**Crystals that contain bromine: calculated volume per atom and band gap**

I calculated the volume per atom and band gap of 19 crystals that contain bromine with PBE+D3(BJ) in VASP 6.6.1 and list the results in the table below. Unlike the other columns, the mean atomic mass requires no calculation and is derived from the formula alone.

| crystal | structure | volume per atom (Å³) | mean atomic mass (u) | band gap (eV) |
|---|---|---|---|---|
| AgHgIBr | P3m1 | 29.51 | 128.82 | 0.000 |
| Cd2HgI3Br3 | I-4m2 | 33.38 | 116.20 | 0.000 |
| AlPd3Bi2Br2 | I-4m2 | 22.85 | 115.50 | 0.000 |
| CsTlBr3 | cubic perovskite | 38.79 | 115.40 | 0.000 |
| ZrHfAs2Br2 | P2/m | 23.74 | 96.56 | 0.000 |
| LiBiBr4 | R-3m | 27.42 | 89.26 | 0.000 |
| ZrBr | R-3m | 24.54 | 85.56 | 0.000 |
| Ta2PBrN2 | Pc | 18.44 | 83.47 | 0.000 |
| ZrBr3 | P6_3/mcm | 30.18 | 82.73 | 0.000 |
| NbWBr2N2 | Cm | 16.33 | 77.43 | 0.000 |
| TaNbBr2N2 | P3m1 | 17.18 | 76.95 | 0.000 |
| K2GeBr6 | P4/mnc | 30.35 | 70.03 | 0.900 |
| Zr2Br5Cl3 | P1 | 30.81 | 68.83 | 2.799 |
| Y2C2IBr | Cm | 22.64 | 68.11 | 0.000 |
| As2SeSBrCl | Pm | 23.66 | 62.70 | 1.231 |
| TiBr2Cl2 | Cmmm | 35.29 | 55.71 | 0.301 |
| CaMgBr2Cl2 | Cm | 27.01 | 49.18 | 4.479 |
| K3BrCl2 | P-6m2 | 32.36 | 44.68 | 4.434 |
| Mg2BrCl3 | C2/m | 23.39 | 39.14 | 5.188 |

Sorting the crystals by band gap reveals no clear pattern in the volume per atom. I find a mean volume per atom of 17.32 Å³ for the 3 crystals that contain nitrogen, and of 28.50 Å³ for all others.